The table lists the band gaps of 16 crystals of two elements, calculated with HSE06@PBE in GPAW. The geometries come from an earlier relaxation with PBE+D3(BJ). The column for mean atomic mass is derived from the formula, not from the calculations.

\begin{tabular}{lrrr}
\hline
crystal & structure & band gap (eV) & mean atomic mass (u) \\
\hline
SeF4 & P2\_12\_12\_1 & 5.583 & 31 \\
NbF5 & I4/m & 6.986 & 31 \\
GeO2 & I4/m & 4.420 & 35 \\
Nb2O5 & C2/c & 4.564 & 38 \\
TeF4 & P2\_12\_12\_1 & 5.181 & 41 \\
GaS & P-6m2 & 2.236 & 51 \\
BeBr2 & Ibam & 6.525 & 56 \\
CdCl2 & fluorite & 2.800 & 61 \\
NaI & I4\_1/amd & 3.495 & 75 \\
NaI & rock salt & 4.693 & 75 \\
CdSe5 & Pmn2\_1 & 1.049 & 85 \\
InBr3 & C2/m & 3.483 & 89 \\
WSe3 & P4/mbm & 0.875 & 105 \\
PbO & P4/nmm & 1.983 & 112 \\
AgI & P4/nmm & 2.188 & 117 \\
AuBr & P4\_2/ncm & 2.405 & 138 \\
\hline
\end{tabular}

Crystals with a higher mean atomic mass tend to have a smaller band gap. The tendency does not hold for BeBr2 and GeO2. Although BeBr2 has a higher mean atomic mass, 56 u compared with 35 u, its band gap of 6.525 eV is larger than the 4.420 eV of GeO2. Separating the 3 crystals that contain fluorine from the rest gives mean band gap values of 5.917 eV and 3.132 eV, respectively. Of all crystals listed, NbF5 has the largest band gap (6.986 eV), while WSe3 has the smallest band gap (0.875 eV).